**Point defects in crystals that contain cadmium: distance to the site's neighbours and maximum gap near the Fermi level**

Here are 13 point defects in crystals that contain cadmium with their distance to the site's neighbours and maximum gap near the Fermi level. The values come from PBE calculations run in GPAW 26.7.0.

```
crystal       crystal structure                                           defect  mean distance to neighbours (Å)  max. gap near the Fermi level (eV)
CdO                 zinc blende                                            25% Y                           2.1630                                0.86
Ga2CdSe4                    I-4  10% Si, −0.5% biaxial strain in the (001) plane                           2.3332                                1.32
Zn3Cd2Se2S3                 R3m                        P-doped, cell of 30 atoms                           2.3613                                0.99
Zn2CdS3                      R3                       Li-doped, cell of 24 atoms                           2.3984                                1.65
CdS                      P6_3mc                                          12.5% B                           2.4659                                0.70
ZnCd5Se5S                    Pm                                           10% Al                           2.4679                                0.55
CdZnS2                     P3m1                       Mg-doped, cell of 36 atoms                           2.4879                                1.40
MgCd2Te2S                  Imm2    10% Al, +2% biaxial strain in the (100) plane                           2.5234                                0.59
Zn2Cd4Te3Se3                 Cm                                         12.5% Al                           2.5442                                0.46
ZnCd2S3                    P3m1                                          16.7% P                           2.5676                                0.28
MgCd5Te3S3                   Pm                                           10% Al                           2.5940                                0.68
Zn4Cd4Te7Se                  Pm                                           25% Al                           2.7084                                0.59
CdSe                   wurtzite                                          5.56% I                           3.0642                                0.53
```

On the whole, distance to the site's neighbours goes down as maximum gap near the Fermi level goes up: where the maximum gap near the Fermi level is larger, the distance to the site's neighbours tends to be smaller. This does not hold for Li-doped Zn2CdS3 and CdO with 25% Y, though: the maximum gap near the Fermi level of Li-doped Zn2CdS3 is larger (1.65 eV compared with 0.86 eV), yet its distance to the site's neighbours is larger than that of CdO with 25% Y (2.3984 Å compared with 2.1630 Å). MgCd5Te3S3 with 10% Al and ZnCd5Se5S with 10% Al are another exception: MgCd5Te3S3 with 10% Al has the larger maximum gap near the Fermi level (0.68 eV against 0.55 eV), yet its distance to the site's neighbours is larger (2.5940 Å against 2.4679 Å). Li-doped Zn2CdS3 has the largest maximum gap near the Fermi level in the table at 1.65 eV, and ZnCd2S3 with 16.7% P the smallest at 0.28 eV.